Results for crystals of four elements: density and transverse speed of sound

The following table summarises density and transverse speed of sound for 11 crystals of four elements. The values were computed in CP2K 2026.2 at the optB88-vdW level. The mean atomic mass follows directly from the formula of each crystal and is not a calculated result.

```
crystal      structure  density (g/cm³)  transverse speed of sound (km/s)  mean atomic mass (u)
Ag2AsPN4           I-4            6.357                              2.99                  47.2
Ca6BiSbN2        Fm-3m            4.264                              3.40                  59.9
AlGaSbP           Pmm2            4.092                              3.02                  62.4
Al3GaSb3P          R3m            4.106                              2.84                  68.4
ZnGeSbP     I2_12_12_1            4.779                              2.55                  72.7
Al2Ga2Sb3P        Cmm2            4.415                              2.70                  73.7
AlGa3Sb3P          R3m            4.721                              2.58                  79.1
AlIn2Sb2P        I-4m2            4.726                              2.28                  88.5
CsRbICl           P4mm            3.331                              1.23                  95.2
AlIn2Sb2As       I-4m2            4.929                              2.15                  95.8
HgSiBiN           P3m1            7.793                              1.08                 112.9
```

Of the crystals listed, Ca6BiSbN2 has the highest transverse speed of sound, at 3.40 km/s, and HgSiBiN the lowest, at 1.08 km/s. The transverse speed of sound and the mean atomic mass tend to move in opposite directions, a higher transverse speed of sound usually being accompanied by a lower mean atomic mass. One departure from this is found for Ca6BiSbN2 compared with Ag2AsPN4. The transverse speed of sound is higher for Ca6BiSbN2 (3.40 km/s against 2.99 km/s), but the mean atomic mass is higher (59.9 u against 47.2 u). Among the 8 crystals that contain antimony, the transverse speed of sound averages 2.69 km/s, against 1.77 km/s among the others.